**Calculated electron affinity, minimum direct gap and ionisation energy of films that contain silicon**

For 13 films that contain silicon, the electron affinity, minimum direct gap and ionisation energy were calculated with PBE+D3(BJ) using VASP, and the results are collected below. Before the property calculations, each structure was relaxed with PBEsol.

```
crystal	crystal structure	film	electron affinity (eV)	minimum direct gap (eV)	ionisation energy (eV)
SnGeSiC(11-20)	P3m1	7.4 Å	4.24	0.288	4.5
LaSi(010)	Pnma	4.0 Å	2.32	0.401	2.6
Si3SnC4(11-20)	P3m1	8.0 Å	4.46	0.591	5.0
Si2GeC(100)	Pmn2_1	8.5 Å	4.43	0.734	4.8
Si2GeN4(010)	P2_1/m	4.4 Å	5.16	0.803	5.9
SiGe2Sn(11-20)	R3m	8.2 Å, H-capped	3.49	1.153	4.5
Si3N4(0001)	–	7 Å, N at the surface	3.85	1.915	5.8
SiC(110)	zinc blende	7.7 Å, H-capped	3.07	2.180	5.1
SiGeO4(100)	Cmmm	12.1 Å	5.15	2.877	8.0
SiGeN2O(100)	P2_1	9.6 Å	3.95	2.949	6.8
Al2SiGeO7(010)	Cm	7.9 Å	4.47	2.980	7.4
Si2N2O(010)	Cmc2_1	11.0 Å	3.42	3.276	6.6
SiO2(100)	Pna2_1	5.1 Å	2.72	5.670	8.4
```

Of all entries, SiO2(100) has the highest ionisation energy, at 8.4 eV, and LaSi(010) the lowest ionisation energy, at 2.6 eV. Across the table, a larger minimum direct gap and a higher ionisation energy generally occur together. Compared with SiGeO4(100), Si2N2O(010) has a larger minimum direct gap (3.276 eV versus 2.877 eV) and yet a lower ionisation energy (6.6 eV versus 8.0 eV). SiGe2Sn(11-20) and Si3SnC4(11-20) likewise deviate from the trend. With 1.153 eV, the minimum direct gap of SiGe2Sn(11-20) is larger than the 0.591 eV of Si3SnC4(11-20), but the ionisation energy of SiGe2Sn(11-20) is lower: 4.5 eV against 5.0 eV. Grouping the crystals by whether they contain oxygen gives a mean ionisation energy of 7.4 eV for the 5 that do and 4.8 eV for the others.